# Computed band gap and effective electron mass for a set of crystals that contain strontium

For 6 crystals that contain strontium, the band gap and effective electron mass given below were obtained from vdW-DF2 calculations performed with SIESTA. Structural relaxation had been carried out beforehand using PBEsol. Unlike the other columns, the mean atomic mass is determined by the formula alone and is not a result of the calculations.

```
crystal,band gap (eV),electron mass (mₑ),mean atomic mass (u)
Sr2TiPbO6 (I4/m),1.65,0.4,52.6
BaSrSb4O12 (P2/m),2.85,0.4,50.2
SrSn2PbO6 (I-42m),1.45,0.4,62.8
BaSrZr2O6 (Amm2),3.34,0.5,50.3
SrCaZr2O6 (Amm2),3.61,0.8,40.6
SrZr2PbO6 (Amm2),3.59,1.2,57.3
```

The data suggest that the effective electron mass is generally larger in crystals whose band gap is larger. One departure from the trend involves SrCaZr2O6 and SrZr2PbO6: SrCaZr2O6 has the larger band gap of the two (3.61 eV versus 3.59 eV) but the smaller effective electron mass (0.8 mₑ versus 1.2 mₑ). Among the crystals considered, SrCaZr2O6 has the largest band gap (3.61 eV) and SrSn2PbO6 the smallest (1.45 eV). For SrCaZr2O6 and SrZr2PbO6, the band gap is almost equal (3.61 eV and 3.59 eV), but the effective electron mass is 0.8 mₑ and 1.2 mₑ, respectively.